Calculated elastic constant C44, elastic constant C11 and minimum optical phonon frequency of crystals of three elements

For 16 crystals of three elements, elastic constant C44, elastic constant C11 and minimum optical phonon frequency were computed. The method was PET-MAD-S 1.6, and the program was UPET. The table shows the results. The mean atomic mass follows directly from the formula. It was not calculated.

```
crystal          C44 (GPa)  mean atomic mass (u)  C11 (GPa)  min. optical phonon at Γ (cm⁻¹)
GaInSb2 (P-4m2)         32                 107.0       80.0                             51.0
TiVC (R3m)              16                  36.9      332.2                            257.4
LiSbS2 (R3m)            13                  48.2       49.0                            105.7
MgPb2F6 (P-3m1)         30                  61.4       74.2                           −180.7
Zn4TeS3 (P3m1)          26                  60.7      107.7                             44.3
In4AsP3 (P3m1)          24                  78.4      103.7                             40.8
SrCdF4 (R-3m)           39                  46.0      126.2                             85.3
Sc2GeTe (R-3m)          53                  72.5      123.7                            111.2
HfVN2 (P-6m2)          162                  64.4      525.5                            192.1
Ta3WC4 (Pm-3m)         102                  96.8      651.7                            −97.6
TiAl3N4 (P-43m)        156                  23.1      304.6                            308.7
Y3AlP4 (Pm-3m)          35                  52.2      191.9                           −157.1
AlB4N5 (R3m)           180                  14.0      673.8                            175.4
TiMo3N4 (P-6m2)        194                  49.0      453.9                            113.8
ZnCdTe2 (P3m1)          10                 108.2       61.2                             32.4
Mg3BiH3 (Pm-3m)         17                  40.7       80.6                           −502.1
```

Crystals with a higher elastic constant C44 mostly have a higher elastic constant C11 as well. Compare GaInSb2 and TiVC. For GaInSb2, the elastic constant C44 is 32 GPa, for TiVC it is 16 GPa. So the elastic constant C44 of GaInSb2 is higher. But the elastic constant C11 of GaInSb2, 80.0 GPa, is lower than that of TiVC, 332.2 GPa.

Split the table by whether the crystals contain nitrogen. The 4 that do have a mean elastic constant C44 of 173 GPa. The others have a mean of 33 GPa. The elastic constant C44 is highest for TiMo3N4 (194 GPa) and lowest for ZnCdTe2 (10 GPa). Negative entries in the phonon table are imaginary frequencies. They mean the structure cannot remain stable in the form used here.